The band gap, formation energy and mean nearest-neighbour distance of crystals of space group Cmmm that contain fluorine

Calculations with PBEsol in VASP gave the band gap, formation energy and mean nearest-neighbour distance of 13 crystals of space group Cmmm that contain fluorine, which are collected in the table below.

```
crystal   band gap (eV)  formation energy (eV/atom)  mean nearest-neighbour distance (Å)
Ca3ZnF8           5.489                       -3.49                                2.127
Mg3ZnF8           5.423                       -3.25                                1.991
Mg3CoF8           0.474                       -3.08                                1.988
MgZnF4            4.773                       -2.93                                1.998
MnFeF4            0.000                       -2.06                                2.033
ZnCuF4            0.000                       -1.87                                1.989
NbNF              0.000                       -1.55                                2.039
CuAsF4            0.000                       -1.53                                2.082
VPF               0.000                       -1.17                                2.117
NbPF              0.000                       -1.16                                2.270
NbAsF             0.000                       -1.11                                2.303
YAg2Te2F          0.000                       -1.11                                2.688
TaPF              0.000                       -1.05                                2.268
```

- No crystal in the table exceeded YAg2Te2F in mean nearest-neighbour distance (2.688 Å), and none fell below Mg3CoF8 (1.988 Å).
- On the whole, where the mean nearest-neighbour distance was larger, the formation energy was higher too.
- One exception was Ca3ZnF8, whose mean nearest-neighbour distance of 2.127 Å was larger than the 1.989 Å of ZnCuF4, while its formation energy, -3.49 eV/atom, was lower than that of ZnCuF4, -1.87 eV/atom.
- With almost the same mean nearest-neighbour distance (1.998 Å against 1.989 Å), MgZnF4 and ZnCuF4 still differed markedly in formation energy (-2.93 eV/atom against -1.87 eV/atom).
- Along the series VPF 2.117 Å, NbPF 2.270 Å, TaPF 2.268 Å, steps down the group did not all move the mean nearest-neighbour distance in the same direction.